The formation energy, elastic constant C44 and bulk modulus of crystals that contain carbon from calculation

The table below collects the formation energy, elastic constant C44 and bulk modulus of 10 crystals that contain carbon, all of which were calculated at the PBE level with the unnamed code.

| crystal | formation energy (eV/atom) | C44 (GPa) | bulk modulus (GPa) |
|---|---|---|---|
| Ta5W2C7 (R-3m) | -0.406 | 216.2 | 333.8 |
| TiWC2 (P4/mmm) | -0.483 | 184.2 | 317.4 |
| HfWC2 (P4/mmm) | -0.405 | 176.2 | 297.1 |
| HfC (rock salt) | -0.986 | 172.1 | 234.8 |
| Si4SnC5 (R3m) | 0.053 | 125.3 | 188.1 |
| Si2Ge2SnC (P3m1) | 0.553 | 33.6 | 65.7 |
| HfSiC2 (P6_3mc) | -0.077 | 32.5 | 162.2 |
| Ge2C (Fd-3m) | 0.849 | 28.7 | 59.9 |
| In2CS (R3m) | 0.236 | 19.7 | 63.4 |
| WC (P6_3mc) | 0.473 | 16.4 | 253.4 |

The formation energy spans the range from -0.986 eV/atom for HfC to 0.849 eV/atom for Ge2C. In most of these crystals a higher formation energy is matched by a lower elastic constant C44, although this holds as a tendency rather than a rule.

One departure from the trend concerns Ta5W2C7 and HfC. Although the formation energy of Ta5W2C7 is higher, at -0.406 eV/atom compared with -0.986 eV/atom, its elastic constant C44 is higher, 216.2 GPa against 172.1 GPa. A further exception is found in Si2Ge2SnC and In2CS: Si2Ge2SnC has the higher formation energy (0.553 eV/atom against 0.236 eV/atom), yet its elastic constant C44 of 33.6 GPa is higher than the 19.7 GPa of In2CS.